Below you will find 11 crystals that contain molybdenum. Their density of states near the Fermi level and mean nearest-neighbour distance were computed with r2SCAN in the unnamed code. The mean atomic mass in the table is not a calculated result. It follows directly from the formula.

```
crystal,structure,DOS within 0.2 eV of the Fermi level (states/eV per atom),mean nearest-neighbour distance (Å),mean atomic mass (u)
TiNiWMo,F-43m,1.2,2.66,97
AgMo,P4/nmm,0.8,2.69,102
V3Al2MoN2,P3m1,0.7,2.20,41
TiMoN,I-4m2,0.5,2.09,53
W7Mo,C2/m,0.4,2.74,173
Nb2RuMo,P4/mmm,0.4,2.76,96
ZrNb2MoN4,P-6m2,0.4,2.19,54
Mo2P3F3,Cmmm,0.4,2.13,43
Al6CuRuMo,I4mm,0.4,2.52,47
TiTaIrMo,F-43m,0.2,2.73,129
Ba2FeMoO6,Fm-3m,0.2,2.15,52
```

Nb2RuMo comes out on top in mean nearest-neighbour distance, at 2.76 Å, while TiMoN sits at the bottom with 2.09 Å. On the whole, a larger mean nearest-neighbour distance goes with a higher mean atomic mass in this table. Expect some exceptions. The tendency does not hold for V3Al2MoN2 and TiMoN. The mean nearest-neighbour distance of V3Al2MoN2 is 2.20 Å and that of TiMoN is 2.09 Å, but the mean atomic mass of V3Al2MoN2 (41 u) is lower than that of TiMoN (53 u). Compare W7Mo and Nb2RuMo. Their mean nearest-neighbour distance is close (2.74 Å versus 2.76 Å), while their mean atomic mass is not (173 u versus 96 u).